Calculated values (PBE, VASP 6.6.1) of the substitution energy and distance to the site's neighbours for 12 point defects in crystals that contain nitrogen follow.

<table>
<tr><th>crystal</th><th>crystal structure</th><th>defect</th><th>substitution energy (eV)</th><th>mean distance to neighbours (Å)</th></tr>
<tr><td>ScAlInN3</td><td>P3m1</td><td>C-doped, cell of 48 atoms</td><td>3.770</td><td>2.2641</td></tr>
<tr><td>MoN</td><td>P6_3/mmc</td><td>Ru-doped, cell of 32 atoms</td><td>2.474</td><td>2.2644</td></tr>
<tr><td>Ti2CN</td><td>R-3m</td><td>Zr-doped, cell of 28 atoms</td><td>0.441</td><td>2.2231</td></tr>
<tr><td>Sc5AlN6</td><td>C2/m</td><td>Se-doped, cell of 24 atoms</td><td>3.296</td><td>2.4670</td></tr>
<tr><td>Ga4InN5</td><td>R3m</td><td>Zn-doped, cell of 30 atoms</td><td>2.176</td><td>2.0572</td></tr>
<tr><td>In2PN</td><td>P3m1</td><td>C-doped, cell of 36 atoms</td><td>1.624</td><td>2.2486</td></tr>
<tr><td>Si3N4</td><td>I-43d</td><td>In-doped, cell of 28 atoms</td><td>4.721</td><td>2.0836</td></tr>
<tr><td>Sn3N4</td><td>P6_3/m</td><td>C-doped, cell of 28 atoms</td><td>2.392</td><td>2.1197</td></tr>
<tr><td>Ga3AsPN</td><td>P3m1</td><td>Si-doped, cell of 24 atoms</td><td>1.628</td><td>2.3596</td></tr>
<tr><td>TaW2N3</td><td>P-6m2</td><td>S-doped, cell of 24 atoms</td><td>1.615</td><td>2.3645</td></tr>
<tr><td>Sc5InN6</td><td>Cmmm</td><td>O-doped, cell of 24 atoms</td><td>−2.836</td><td>2.3257</td></tr>
<tr><td>Al2GaN3</td><td>Cmc2_1</td><td>In-doped, cell of 24 atoms</td><td>1.697</td><td>2.1157</td></tr>
</table>

Knowing the distance to the site's neighbours of a crystal in this table says little about its substitution energy. The largest distance to the site's neighbours in the table belongs to Se-doped Sc5AlN6 (2.4670 Å), the smallest to Zn-doped Ga4InN5 (2.0572 Å). Mean distance to the site's neighbours: 2.3523 Å for the 3 crystals that contain scandium, 2.2040 Å for the rest.